Fermi velocity and mean nearest-neighbour distance of crystals of the Cu3Au type

For 8 crystals of the Cu3Au type, the Fermi velocity and mean nearest-neighbour distance given below were obtained from revTPSS calculations performed with VASP 6.6.1.

| crystal | mean Fermi velocity (×10⁵ m/s) | mean nearest-neighbour distance (Å) |
|---|---|---|
| Fe3Sn | 3.35 | 2.66 |
| GaRu3 | 2.76 | 2.68 |
| GaFe3 | 2.95 | 2.55 |
| MnAg3 | 6.54 | 2.85 |
| LiAl3 | 11.54 | 2.83 |
| Ni3Si | 1.69 | 2.44 |
| Ni3Ge | 1.67 | 2.48 |
| FeNi3 | 3.22 | 2.47 |

Among the crystals considered, LiAl3 has the highest Fermi velocity (11.54 ×10⁵ m/s) and Ni3Ge the lowest (1.67 ×10⁵ m/s). In general, a larger mean nearest-neighbour distance is accompanied by a higher Fermi velocity.

An exception is GaRu3: its mean nearest-neighbour distance (2.68 Å) is larger than that of FeNi3 (2.47 Å), yet its Fermi velocity (2.76 ×10⁵ m/s) is lower than that of FeNi3 (3.22 ×10⁵ m/s). The mean Fermi velocity is 2.19 ×10⁵ m/s for the 3 crystals that contain nickel and 5.43 ×10⁵ m/s for the rest of the set.